### Calculated volume per atom, formation energy and density of crystals of three elements

The following table gives 15 crystals of three elements together with their volume per atom, formation energy and density, as obtained from LDA calculations run in VASP. Do not mistake the mean atomic mass for a computed property, because it comes straight from the formula of each crystal.

| crystal | structure | volume per atom (Å³) | formation energy (eV/atom) | mean atomic mass (u) | density (g/cm³) |
|---|---|---|---|---|---|
| ScInO3 | R3c | 11.9 | -2.908 | 41.55 | 5.8 |
| Ca3Fe2O6 | I4/mmm | 11.0 | -2.552 | 29.81 | 4.5 |
| Hf5CN4 | R-3m | 11.3 | -1.999 | 96.05 | 14.1 |
| CrHO2 | Cmcm | 8.1 | -1.849 | 21.25 | 4.4 |
| Zn2CdO3 | P3m1 | 12.7 | -1.503 | 48.53 | 6.3 |
| TiV2N | P4/nmm | 11.1 | -1.115 | 40.94 | 6.1 |
| YInN2 | P3m1 | 16.1 | -0.988 | 57.94 | 6.0 |
| CeGaNi | P-62m | 16.9 | -0.588 | 89.51 | 8.8 |
| TlCuO | Pmmm | 17.6 | -0.526 | 94.64 | 9.0 |
| LaAlPb | I4_1md | 26.8 | -0.381 | 124.36 | 7.7 |
| Mg3Zn3P4 | P-43m | 18.7 | -0.274 | 39.30 | 3.5 |
| Al2SbP3 | P3m1 | 22.9 | -0.174 | 44.77 | 3.2 |
| CoSnPb | Ima2 | 18.5 | 0.048 | 128.28 | 11.5 |
| CoAg5Sn2 | Pmm2 | 16.6 | 0.081 | 104.46 | 10.5 |
| LaTi3B | Pm-3m | 17.0 | 0.088 | 58.66 | 5.7 |

A higher density and a higher mean atomic mass tend to go together in these crystals, even if not every crystal fits the pattern. Not every pair follows this pattern. Compare Ca3Fe2O6 and Al2SbP3: Ca3Fe2O6 has the higher density, 4.5 g/cm³ to 3.2 g/cm³, and still its mean atomic mass, 29.81 u, is lower than the 44.77 u of Al2SbP3. Even with heavier atoms, Al2SbP3 ends up less dense than Ca3Fe2O6. Its volume per atom is 22.9 Å³, compared with 11.0 Å³ for Ca3Fe2O6. As density is the ratio of mean atomic mass to volume per atom, the larger volume of Al2SbP3 explains the result. We see a further exception when TiV2N is compared with LaTi3B. Here TiV2N has the higher density, 6.1 g/cm³ against 5.7 g/cm³ for LaTi3B. Its mean atomic mass, however, is lower: 40.94 u for TiV2N and 58.66 u for LaTi3B. Although the atoms of LaTi3B are heavier than those of TiV2N, LaTi3B is the less dense crystal. This is because each atom occupies more space, 17.0 Å³ compared with 11.1 Å³. Density depends only on mass and volume per atom, so the larger volume more than makes up for the heavier atoms. At one end of the range is Hf5CN4, whose density is highest in the table at 14.1 g/cm³, and at the other end is Al2SbP3, whose density is lowest, at 3.2 g/cm³.